### Computed formation energy, density and lattice parameter c of selected crystals of space group P-4m2 that contain phosphorus

The following entries cover 7 crystals of space group P-4m2 that contain phosphorus. Their formation energy, density and lattice parameter c are calculated values, obtained with r2SCAN+rVV10 in VASP.

```
crystal  formation energy (eV/atom)  density (g/cm³)  c (Å)
Al2PN                       -0.9149            2.795  4.873
GaBP2                       -0.2740            3.803  5.136
AlBP2                       -0.3396            2.626  5.207
InBP2                       -0.0215            4.401  5.554
Ga2SbP                      -0.2751            5.043  5.793
Al2SbP                      -0.3994            3.500  5.826
In2SbP                      -0.2215            5.316  6.218
```

There is a general tendency for the density to be higher in crystals with a higher formation energy. One exception is GaBP2: its formation energy of -0.2740 eV/atom is higher than the -0.2751 eV/atom of Ga2SbP, but its density, 3.803 g/cm³, is lower than that of Ga2SbP, 5.043 g/cm³. Although the formation energy of GaBP2 (-0.2740 eV/atom) is close to that of Ga2SbP (-0.2751 eV/atom), the density is 3.803 g/cm³ for the one and 5.043 g/cm³ for the other.